**Crystals of space group Cmmm compared by volume per atom and Fermi velocity**

The following table gathers the volume per atom and Fermi velocity of 13 crystals of space group Cmmm. All values come from calculations with LDA, carried out in VASP.

\begin{tabular}{lrr}
\hline
crystal & volume per atom (Å³) & mean Fermi velocity (×10⁵ m/s) \\
\hline
Fe3Co & 10.4 & 2.73 \\
CuIr & 13.0 & 4.33 \\
TiVSi2 & 13.1 & 3.28 \\
ZrTi2O & 14.0 & 3.08 \\
W2SiGe & 14.6 & 6.70 \\
TiW & 15.3 & 4.34 \\
AgAuPd2 & 15.4 & 6.15 \\
AgW & 15.7 & 5.85 \\
NbMo & 16.1 & 8.05 \\
Ag3Au & 16.2 & 12.02 \\
Al2AgAu & 16.4 & 8.67 \\
HfSi & 16.6 & 5.43 \\
AgAuSb2 & 21.5 & 12.14 \\
\hline
\end{tabular}

In most cases, a crystal with a larger volume per atom also has a higher Fermi velocity, though this should be read as a tendency rather than a strict rule. The tendency does not hold for HfSi and W2SiGe. With a larger volume per atom (16.6 Å³ against 14.6 Å³), HfSi still has a lower Fermi velocity (5.43 ×10⁵ m/s against 6.70 ×10⁵ m/s). Among the crystals, 4 contain gold. Their volume per atom averages 17.4 Å³, and that of the others averages 14.3 Å³. Although the volume per atom of NbMo, 16.1 Å³, is close to that of Ag3Au, 16.2 Å³, the Fermi velocity of the two is clearly different: 8.05 ×10⁵ m/s against 12.02 ×10⁵ m/s.